The following table holds volume per atom and density of 19 crystals of two elements, as computed with PBE in VASP. The mean atomic mass follows from the formula of each crystal and is no output of the calculations.

| crystal | structure | mean atomic mass (u) | volume per atom (Å³) | density (g/cm³) |
|---|---|---|---|---|
| IrBi3 | Cu3Au type | 205 | 25.70 | 13.23 |
| CsRh3 | Im-3m | 110 | 20.41 | 8.98 |
| Sc3Fe | Cu3Au type | 48 | 19.41 | 4.08 |
| LaTe4 | F-43m | 130 | 37.83 | 5.70 |
| BAs | I4/mmm | 43 | 18.19 | 3.91 |
| Sr3Nb | I4/mmm | 89 | 37.23 | 3.97 |
| NaBe4 | P-3m1 | 12 | 10.56 | 1.86 |
| Al5As | P-62m | 35 | 23.10 | 2.51 |
| PdRu4 | P4/mmm | 102 | 20.75 | 8.17 |
| BaAs | Cmcm | 106 | 33.79 | 5.21 |
| ZnSe7 | Pm-3m | 77 | 21.86 | 5.87 |
| PbSe | R3m | 143 | 30.15 | 7.88 |
| Y4C3 | Pm-3m | 56 | 18.57 | 5.00 |
| Ho3N | C2/m | 127 | 22.29 | 9.48 |
| FeNi2 | rutile | 58 | 15.21 | 6.30 |
| TiSn5 | P4/mmm | 107 | 49.27 | 3.60 |
| Co2Si | P6/mmm | 49 | 10.89 | 7.42 |
| PbTe | Cmmm | 167 | 31.92 | 8.71 |
| Sn2S | P4_2/nmc | 90 | 28.42 | 5.25 |

- The mean atomic mass and the density tend to rise together here: a higher mean atomic mass usually comes with a higher density.
- TiSn5 and Co2Si do not fit the tendency. With the higher mean atomic mass (107 u against 49 u), TiSn5 still has the lower density (3.60 g/cm³ against 7.42 g/cm³).
- TiSn5 is the less dense of the two although its atoms are heavier. They take up more room, 49.27 Å³ per atom against 10.89 Å³ for Co2Si, and since density is the mean atomic mass over the volume per atom, that accounts for it.
- The 3 crystals that contain arsenic have a mean density of 3.88 g/cm³. The others average 6.59 g/cm³.
- The density is highest for IrBi3 (13.23 g/cm³) and lowest for NaBe4 (1.86 g/cm³).

Densities from PBE usually run slightly low, because the method gives volumes slightly larger than measured.